# Crystals that contain titanium: longitudinal speed of sound and elastic constant C44

Below are the longitudinal speed of sound and elastic constant C44 of 14 crystals that contain titanium. None of these values is measured: each was calculated with PET-OMat-S, using UPET.

```
crystal,longitudinal speed of sound (km/s),C44 (GPa)
MgTiHg6 (P-6m2),2.41,13.3
SrTiGa4 (P6/mmm),4.27,37.4
Ti2TaW5 (I4/mmm),4.34,41.2
TiTaIr2 (P4/mmm),4.73,100.2
TiNbMo2O10 (P4mm),5.22,35.9
TiIn2CoN4 (P-6m2),5.39,28.0
Hf2Ti2N3 (R3m),5.78,64.4
BaTiFe2O6 (R3),6.30,37.1
Ti2SnPbO6 (Fm-3m),6.40,89.6
Hf2TiVN4 (P4mm),6.53,95.5
Zr2Hf2TiN5 (R-3m),6.74,168.0
ZrTiNb2N4 (R3m),7.56,163.8
ZrTiC2 (P-3m1),8.73,164.9
Zr2Ti5C3N4 (R3m),8.94,165.4
```

Crystals with a higher elastic constant C44 tend to have a higher longitudinal speed of sound as well, although the trend is not perfect. TiTaIr2 and BaTiFe2O6 go against this tendency. The elastic constant C44 is higher for TiTaIr2 (100.2 GPa) than for BaTiFe2O6 (37.1 GPa), whereas the longitudinal speed of sound of TiTaIr2, 4.73 km/s, is lower than that of BaTiFe2O6, 6.30 km/s. Of the crystals in the table, 4 contain zirconium. Their mean elastic constant C44 is 165.5 GPa, whereas that of the rest is 54.3 GPa. Of the crystals in the table, Zr2Hf2TiN5 has the highest elastic constant C44 (168.0 GPa) and MgTiHg6 the lowest elastic constant C44 (13.3 GPa).